**Films that contain aluminium: calculated electron affinity, minimum direct gap and ionisation energy**

This table gathers calculated values of electron affinity, minimum direct gap and ionisation energy for 13 films that contain aluminium. The calculations used HSE06@PBE and were run in GPAW 26.7.0. All structures had been relaxed with LDA before these calculations.

| crystal | crystal structure | film | electron affinity (eV) | minimum direct gap (eV) | ionisation energy (eV) |
|---|---|---|---|---|---|
| AlGa4As5(010) | Cm | 6.0 Å | 4.640 | 1.32 | 5.446 |
| GaAl3As4(010) | Cm | 6.0 Å | 4.229 | 1.63 | 5.817 |
| AlInS3(10-10) | P6_3/mmc | 10.2 Å | 4.361 | 2.01 | 6.371 |
| AlGaInAs3(11-20) | P3m1 | 8.1 Å | 3.770 | 2.01 | 5.458 |
| Al3As2P(100) | I-4m2 | 7.9 Å | 3.999 | 2.36 | 5.889 |
| Al2AsP(11-20) | P3m1 | 7.8 Å | 3.604 | 2.49 | 6.090 |
| Ga3AlAs4(010) | Cm | 4.0 Å | 3.449 | 2.52 | 5.969 |
| GaAlP2(11-20) | P3m1 | 7.6 Å | 3.615 | 2.60 | 6.146 |
| GaAlN2(11-20) | P3m1 | 4.7 Å | 3.366 | 2.88 | 6.249 |
| Li3AlGa2O6(100) | C2/m | 4.3 Å | 2.263 | 3.92 | 6.186 |
| AlGaO3(11-20) | R3c | 9.7 Å | 4.242 | 4.12 | 8.365 |
| AlN(110) | zinc blende | 18.5 Å | 2.417 | 4.28 | 6.576 |
| Al2O3(100) | C2/m | 17.0 Å | 1.824 | 6.54 | 8.114 |

The electron affinity and the minimum direct gap broadly move in opposite directions: where the electron affinity is larger, the minimum direct gap is mostly smaller. AlGaO3(11-20) and Al2AsP(11-20) go against this trend: AlGaO3(11-20) has the larger electron affinity of the two (4.242 eV against 3.604 eV), yet its minimum direct gap is larger (4.12 eV against 2.49 eV). AlGa4As5(010) shows the largest electron affinity in the table, at 4.640 eV, while Al2O3(100) shows the smallest, at 1.824 eV.